# Results for crystals that contain tellurium: density, band gap and formation energy

Below are the density, band gap and formation energy of 7 crystals that contain tellurium, all calculated with MS-PBEl using VASP.

```
crystal        structure  density (g/cm³)  band gap (eV)  formation energy (eV/atom)
SrMnTeO6            P312              4.9            2.0                     -1.8818
MgZn4Te5           I-4m2              5.1            1.6                     -0.5294
SrMoTeO6            P312              4.9            1.2                     -1.8471
Ga2CuAgTe2Se2         C2              5.7            0.3                     -0.3196
GaInTe2           I4/mcm              5.9            0.0                     -0.2592
SrReTeO6            P312              6.0            0.0                     -1.6065
GaHgTe2           I4/mcm              7.6            0.0                     -0.0856
```

- The band gap and the density tend to move in opposite directions in this set.
- MgZn4Te5 does not follow this: its band gap is larger than that of SrMoTeO6 (1.6 eV against 1.2 eV), yet its density is higher (5.1 g/cm³ against 4.9 g/cm³).
- Averaged over the 3 crystals that contain gallium, the band gap is 0.1 eV. For the rest it is 1.2 eV.